**Effective electron mass and minimum direct gap of crystals that contain cadmium**

I calculated the effective electron mass and minimum direct gap of 11 crystals that contain cadmium with r2SCAN. The program used was VASP 6.6.1. The results are collected in the table. Unlike the other values, the mean atomic mass is not a result of the calculations. It is taken from the formula.

| crystal | structure | electron mass (mₑ) | mean atomic mass (u) | minimum direct gap (eV) |
|---|---|---|---|---|
| Cd2GeSn2O8 | C2/m | 0.222 | 50.99 | 1.315 |
| Zn4CdO5 | I-4m2 | 0.139 | 45.39 | 0.705 |
| MgZnCdO3 | Cmc2_1 | 0.251 | 41.68 | 1.446 |
| MgCd2SeS2 | Imm2 | 0.188 | 65.37 | 2.065 |
| Cd4Te3Se | Pmm2 | 0.088 | 113.93 | 0.975 |
| CdAg2SiS4 | I-42m | 0.213 | 60.56 | 1.542 |
| Cd4Hg2Te4SeS | C2 | 0.050 | 122.69 | 0.452 |
| CdCl2 | rutile | 0.329 | 61.10 | 3.132 |
| Zn3CdO4 | R-3m | 0.187 | 46.57 | 0.889 |
| Cd3PbTe4 | R3m | 0.189 | 131.85 | 1.365 |
| Cd2TeSe | Cm | 0.092 | 107.85 | 0.926 |

In most cases, a larger effective electron mass goes with a larger minimum direct gap. One exception can be seen when Cd2GeSn2O8 is compared with MgCd2SeS2. Cd2GeSn2O8 has the larger effective electron mass, 0.222 mₑ against 0.188 mₑ. But its minimum direct gap is smaller, 1.315 eV against 2.065 eV. Zn4CdO5 and Cd4Te3Se also do not follow the tendency. Of the two, Zn4CdO5 has the larger effective electron mass, 0.139 mₑ compared with 0.088 mₑ. Its minimum direct gap, however, is smaller. It is 0.705 eV for Zn4CdO5 and 0.975 eV for Cd4Te3Se. A mean effective electron mass of 0.104 mₑ is found for the 4 crystals that contain selenium. The remaining crystals give a mean of 0.219 mₑ. Compare MgCd2SeS2 and Zn3CdO4. Their effective electron mass is almost the same, 0.188 mₑ and 0.187 mₑ. Their minimum direct gap is not, with 2.065 eV for MgCd2SeS2 and 0.889 eV for Zn3CdO4.